We calculated formation energies for 16 crystals that contain hafnium with SevenNet-0+D3(BJ), running SevenNet. The values follow. Unlike the other columns, mean atomic mass is taken from the formula, not calculated.

| crystal | structure | mean atomic mass (u) | formation energy (eV/atom) |
|---|---|---|---|
| Hf2TiSnO8 | Immm | 54 | −3.010 |
| Hf2SiSnO8 | Pm | 53 | −2.869 |
| MgHf2ZnO6 | R3 | 54 | −2.989 |
| SrHfTa2O8 | Cm | 63 | −3.099 |
| HfSnCl8 | P2 | 58 | −1.575 |
| SrMgZrHfO6 | Pmm2 | 48 | −3.141 |
| HfTiBr2N2 | P2_1/m | 69 | −1.711 |
| HfTiO4 | C2/m | 48 | −3.318 |
| Hf2SnPbO6 | Amm2 | 78 | −2.653 |
| ZrHfSe4 | I4_1/a | 98 | −1.206 |
| HfPtS4 | P2/m | 84 | −0.999 |
| ZrHfTi2O8 | Cmm2 | 41 | −3.278 |
| ZrHfGeSnO8 | I-4 | 49 | −2.642 |
| KLaHfTiO6 | Pm | 50 | −3.290 |
| Hf2SiSnO8 | Imm2 | 53 | −2.845 |
| HfTiSi2O8 | I-4m2 | 34 | −3.066 |

Crystals with a higher mean atomic mass mostly have a higher formation energy as well. The tendency fails for SrHfTa2O8 and ZrHfGeSnO8: mean atomic mass 63 u against 49 u, formation energy −3.099 eV/atom against −2.642 eV/atom. The crystal with the higher mean atomic mass, SrHfTa2O8, has the lower formation energy.

KLaHfTiO6 and HfTiSi2O8 are also an exception: KLaHfTiO6 has the higher mean atomic mass (50 u against 34 u), yet its formation energy is lower (−3.290 eV/atom against −3.066 eV/atom). Split by whether they contain oxygen, the crystals give mean formation energies of −3.017 eV/atom for the 12 that do and −1.373 eV/atom for the others.

Calculations of this kind do not establish that all of these crystals can be made. Some exist only on paper.